The table lists the change in volume per atom and substitution energy of 9 germanium-doped crystals, calculated with SevenNet-l3i5+D3(BJ) in SevenNet 0.13.0.

| crystal | crystal structure | defect | change in volume (%) | substitution energy (eV) |
|---|---|---|---|---|
| Cu2ZnSnSe4 | I-4 | Ge-doped, cell of 32 atoms | -1.484 | 0.3 |
| SnSe2 | CdI2 type | Ge-doped, cell of 27 atoms | -1.133 | 0.7 |
| GaInSe2 | P6_3mc | Ge-doped, −1.5% biaxial strain in the (0001) plane, cell of 32 atoms | 0.539 | 0.7 |
| Ga2In2Se3S | P3m1 | Ge-doped, cell of 32 atoms | 0.273 | 0.8 |
| GaInAsP | R3m | Ge-doped, cell of 32 atoms | 0.290 | 0.8 |
| AlGa2SbP2 | Imm2 | Ge-doped, −2.25% biaxial strain in the (001) plane, cell of 30 atoms | 0.149 | 0.9 |
| AlGaSbP | R3m | Ge-doped, cell of 28 atoms | 1.245 | 1.0 |
| Al4In3As4P3 | R3m | Ge-doped, cell of 56 atoms | 0.593 | 1.1 |
| Si3N4 | P6_3/m | Ge-doped, cell of 28 atoms | 1.462 | 2.6 |

There is a general tendency for the substitution energy to be higher in crystals where the change in volume per atom is larger. Compare Ge-doped GaInSe2 and Ge-doped AlGa2SbP2: the change in volume per atom of Ge-doped GaInSe2 is larger (0.539 % against 0.149 %), while its substitution energy of 0.7 eV is lower than the 0.9 eV of Ge-doped AlGa2SbP2. Only neutral defects are considered. Their energies assume atoms are exchanged with the pure elements.